The table lists the change in volume per atom, distance to the site's neighbours and maximum gap near the Fermi level of 11 point defects in crystals that contain titanium. All values were calculated with PBEsol in the unnamed code.

```
crystal     crystal structure                                                              defect  change in volume (%)  mean distance to neighbours (Å)  max. gap near the Fermi level (eV)
Ti3PbO8                  Cmmm                                          Sc-doped, cell of 48 atoms                 −0.89                           2.0903                               1.034
Ba2ZrTiO6               Fm-3m                                           F-doped, cell of 40 atoms                  0.52                           2.1547                               2.476
ZrTi3O8                    Pm                                          Ta-doped, cell of 24 atoms                  3.06                           1.9275                               3.102
MgHfTiO5                 Amm2                                          In-doped, cell of 48 atoms                  0.43                           2.1334                               2.879
BaSrZrTiO6             P4_2/m                                           V-doped, cell of 40 atoms                 −1.71                           1.9589                               1.456
BaTiO3                   Amm2                                                              25% Cd                  4.11                           2.1640                               2.515
Hf2TiVO8                   Pm                                           P-doped, cell of 24 atoms                 −6.92                           2.1397                               0.832
BaSr2Ti3O9              P-3m1                                           V-doped, cell of 30 atoms                 −0.99                           1.9130                               1.389
ZrHfTi2O8                  Cm                                           V-doped, cell of 36 atoms                 −0.34                           1.9382                               2.190
SrTiO3                 P4/mmm  F-doped, +1.5% biaxial strain in the (001) plane, cell of 30 atoms                  0.80                           2.0826                               1.969
BaCaTi2O6                Amm2                                          Sr-doped, cell of 40 atoms                 −2.20                           2.7759                               2.153
```

Of all entries, the change in volume per atom of BaTiO3 with 25% Cd is largest (4.11 %). That of P-doped Hf2TiVO8 is smallest (−6.92 %). The change in volume per atom and the maximum gap near the Fermi level tend to rise together. A larger change in volume per atom is mostly found with a larger maximum gap near the Fermi level. Sc-doped Ti3PbO8 is an exception. Its change in volume per atom is larger than that of Sr-doped BaCaTi2O6 (−0.89 % against −2.20 %). Yet its maximum gap near the Fermi level, 1.034 eV, is smaller than that of Sr-doped BaCaTi2O6, 2.153 eV. The tendency is likewise broken by F-doped SrTiO3 and In-doped MgHfTiO5. For F-doped SrTiO3, a change in volume per atom of 0.80 % is obtained. For In-doped MgHfTiO5, 0.43 % is obtained. So F-doped SrTiO3 has the larger change in volume per atom. Its maximum gap near the Fermi level of 1.969 eV is still smaller than that of In-doped MgHfTiO5 (2.879 eV). Of these crystals, 3 contain hafnium. Their mean change in volume per atom is −2.28 %. For the others, it is 0.34 %.